Films with (010) faces that contain phosphorus: calculated surface energy and mean nearest-neighbour distance

For 19 films with (010) faces that contain phosphorus, the surface energy and mean nearest-neighbour distance were calculated with MACE-MPA-0 using MACE, and the results are collected in the following table.

| crystal | crystal structure | film | surface energy (J/m²) | mean nearest-neighbour distance (Å) |
|---|---|---|---|---|
| BaPSe3(010) | P2_1/c | 16.3 Å | 0.328 | 2.4444 |
| GaIn2Sb2P(010) | Imm2 | 20.0 Å | 0.371 | 2.6020 |
| In3SbAsP(010) | Imm2 | 6.6 Å | 0.452 | 2.6332 |
| AlIn2As2P(010) | Imm2 | 18.7 Å | 0.467 | 2.5017 |
| Al6Sb3As2P(010) | Cm | 12.5 Å | 0.499 | 2.4738 |
| Al3BP4(010) | Cm | 3.7 Å | 0.534 | 2.0979 |
| Ga5As3P2(010) | Cm | 3.9 Å | 0.569 | 2.3712 |
| Ga3As2P(010) | Imm2 | 11.8 Å | 0.576 | 2.4036 |
| GaIn3P4(010) | Cm | 10.2 Å | 0.578 | 2.4635 |
| Al5SbAs3P(010) | Imm2 | 8.2 Å | 0.612 | 2.4408 |
| Al2AsP(010) | Pmc2_1 | 6.8 Å | 0.620 | 2.3945 |
| Al2Ga2AsP3(010) | Cm | 3.9 Å | 0.638 | 2.3230 |
| AlGa3As2P2(010) | Cm | 8.0 Å | 0.647 | 2.3746 |
| Ge2PNO(010) | Cc | 9.3 Å | 0.688 | 1.9039 |
| MoAsP(010) | Cmc2_1 | 17.3 Å | 0.795 | 2.3543 |
| TaAsP(010) | C2/m | 8.3 Å | 1.616 | 2.4337 |
| TaNbAsP(010) | Imm2 | 10.2 Å | 2.127 | 2.5280 |
| Ta2AsP(010) | Imm2 | 10.2 Å | 2.189 | 2.5224 |
| TaNbP2(010) | Pmm2 | 8.3 Å | 2.373 | 2.4758 |

Comparing the surface energy with the mean nearest-neighbour distance across the table reveals no clear trend.